### Elastic constant C44 and bulk modulus of crystals of space group R-3m

The table below holds 13 crystals of space group R-3m. Its columns give the elastic constant C44 and bulk modulus. The values come from calculations with MACE-MPA-0 in MACE.

| crystal | C44 (GPa) | bulk modulus (GPa) |
|---|---|---|
| Li2NbCr3O8 | 40.78 | 103.94 |
| LiAlO2 | 64.82 | 158.30 |
| Sn8Sb4Br3Cl | 10.88 | 31.01 |
| Ge4SnSe5 | 48.30 | 58.90 |
| LiGaO2 | 56.85 | 125.12 |
| MgPtO2 | 47.34 | 114.72 |
| SnSiO4 | 5.46 | 90.94 |
| TaVSi2 | 134.07 | 121.57 |
| Nb2BO | 89.10 | 236.59 |
| Y4AlN5 | 95.85 | 166.70 |
| In2TeS | 19.67 | 33.02 |
| ZrTaNb2N4 | 137.87 | 316.06 |
| Mn3Ga2Co3 | 46.37 | 128.13 |

Of all crystals in the table, ZrTaNb2N4 has the highest elastic constant C44, at 137.87 GPa. The lowest elastic constant C44 belongs to SnSiO4, at 5.46 GPa. The elastic constant C44 and the bulk modulus tend to go together. A higher elastic constant C44 mostly comes with a higher bulk modulus. One exception is TaVSi2 against LiAlO2. TaVSi2 has the higher elastic constant C44 (134.07 GPa against 64.82 GPa). Yet its bulk modulus is lower: 121.57 GPa against 158.30 GPa. Ge4SnSe5 and Li2NbCr3O8 give another counterexample. Here Ge4SnSe5 has a higher elastic constant C44 than Li2NbCr3O8, at 48.30 GPa versus 40.78 GPa. But the bulk modulus of Ge4SnSe5 is lower, at 58.90 GPa versus 103.94 GPa. The 3 crystals that contain tin have a mean elastic constant C44 of 21.55 GPa. The others have a mean of 73.27 GPa.